The density of states near the Fermi level and work function given here for 11 films that contain copper came from PBE calculations run in Quantum ESPRESSO 7.5.

```
crystal          crystal structure                     film  DOS within 0.2 eV of the Fermi level (states/eV per atom)  work function (eV)
Cu3Sn(10-10)              P6_3/mmc                    9.7 Å                                                      0.384               4.327
CuAsS(001)                    Pnma                   10.9 Å                                                      0.431               4.867
Cu2As(001)                  P4/nmm                    5.9 Å                                                      0.462               4.980
NiCu2Sn(001)                  Cmcm                    4.3 Å                                                      0.617               4.473
CuO(101)                         –    8 Å, O at the surface                                                      0.709               5.379
BaNiCuAs2(100)               I-4m2                    6.3 Å                                                      0.844               3.577
Hf4CuAuPt2(110)                  –   9 Å, Au at the surface                                                      0.844               4.125
AlNiCu2(11-20)                P3m1                    4.0 Å                                                      0.856               4.479
CuSeS(100)                  Pca2_1                    6.0 Å                                                      0.872               5.283
Cu2Rh3Re5(110)                   –  10 Å, Cu at the surface                                                      1.162               4.623
TiCu(11-20)                WC type                    6.8 Å                                                      1.285               3.570
```

In this set, the work function did not follow the density of states near the Fermi level in any clear way. The density of states near the Fermi level was highest for TiCu(11-20) and lowest for Cu3Sn(10-10), with values of 1.285 states/eV per atom and 0.384 states/eV per atom.